**Calculated ionisation energy, band gap and electron affinity for films that contain arsenic**

I calculated the ionisation energy, band gap and electron affinity for 7 films that contain arsenic with PBE, using SIESTA, and put the results in the table below. The atomic positions and cells were relaxed with PBEsol first, and the calculations here were run on those structures.

| crystal | crystal structure | film | ionisation energy (eV) | band gap (eV) | electron affinity (eV) |
|---|---|---|---|---|---|
| LiBeAs(100) | P4/nmm | 11.2 Å | 4.1 | 1.2 | 2.871 |
| AlIn2Sb2As(11-20) | P3m1 | 6.6 Å | 4.7 | 0.3 | 4.410 |
| GaInAs2(010) | Cm | 10.4 Å | 4.8 | 0.9 | 3.922 |
| AlGaIn2As4(010) | Cm | 8.3 Å | 4.9 | 1.2 | 3.782 |
| Hg2AsI(11-20) | R3m | 6.7 Å | 5.2 | 1.9 | 3.270 |
| Cd4As2S(11-20) | P3m1 | 4.4 Å | 5.2 | 2.0 | 3.247 |
| AlGa3AsP3(11-20) | R3m | 3.9 Å | 5.5 | 1.9 | 3.604 |

As a rule, a larger band gap goes along with a higher ionisation energy in this table, though it doesn't hold for every pair. It doesn't hold for LiBeAs(100) and GaInAs2(010). With 1.2 eV against 0.9 eV, LiBeAs(100) has the larger band gap of the two, yet its ionisation energy (4.1 eV) is lower than that of GaInAs2(010) (4.8 eV).

The 3 crystals that contain indium have a mean band gap of 0.8 eV. The rest come to 1.8 eV. Of all the crystals listed, Cd4As2S(11-20) has the largest band gap and AlIn2Sb2As(11-20) the smallest band gap: 2.0 eV and 0.3 eV, respectively.